Calculated minimum direct gaps for crystals of three elements

I ran revPBE calculations in SIESTA 5.4.2 for 7 crystals of three elements, and the table collects the resulting minimum direct gaps. The geometries were relaxed beforehand, using PBE. I include the mean atomic mass for reference. It depends only on the formula.

```
crystal          mean atomic mass (u)  minimum direct gap (eV)
LiAlO2 (R-3m)                      16                      6.4
SiGeO4 (I-4)                       27                      4.6
LuScO3 (R-3c)                      54                      3.2
B2TeS2 (I4_1md)                    43                      1.8
Sn2CO6 (C222)                      38                      1.6
Ag2IBr (C2/m)                     106                      1.2
B6Sb5N (P31m)                      57                      0.7
```

If I sort the table by minimum direct gap, LiAlO2 comes out on top at 6.4 eV and B6Sb5N at the bottom at 0.7 eV. The mean atomic mass and the minimum direct gap largely move against each other: the higher the one, the smaller the other, as a rule. The rule does not hold for LuScO3 compared with Sn2CO6. Its mean atomic mass is higher (54 u versus 38 u), but its minimum direct gap is larger (3.2 eV versus 1.6 eV).